**Calculated effective hole mass, band gap and effective electron mass of crystals of space group P3m1**

In the table, calculated values of the effective hole mass, band gap and effective electron mass are given for 10 crystals of space group P3m1. The calculations were performed with Quantum ESPRESSO 7.5 at the WC level. Prior to these calculations, the structures were relaxed with PBEsol.

| crystal | hole mass (mₑ) | band gap (eV) | electron mass (mₑ) |
|---|---|---|---|
| LuYO3 | 0.8 | 4.3 | 0.80 |
| LaScO3 | 2.0 | 3.5 | 1.00 |
| Al5GaN6 | 0.8 | 3.4 | 0.29 |
| GaBN2 | 0.7 | 3.3 | 0.38 |
| MgZn5S6 | 0.5 | 2.1 | 0.17 |
| MgCdTe2 | 0.3 | 1.3 | 0.11 |
| Ge2PbC3 | 0.2 | 0.7 | 0.11 |
| B3P2N | 0.3 | 0.7 | 0.41 |
| ZnCd2SeS2 | 0.2 | 0.5 | 0.09 |
| GaIn2P3 | 0.1 | 0.5 | 0.06 |

A larger band gap is, in most cases, accompanied by a larger effective hole mass. Not every pair fits. For LuYO3 the band gap is 4.3 eV and the effective hole mass is 0.8 mₑ. For LaScO3 they are 3.5 eV and 2.0 mₑ. The effective hole mass of LuYO3 is smaller, although its band gap is larger.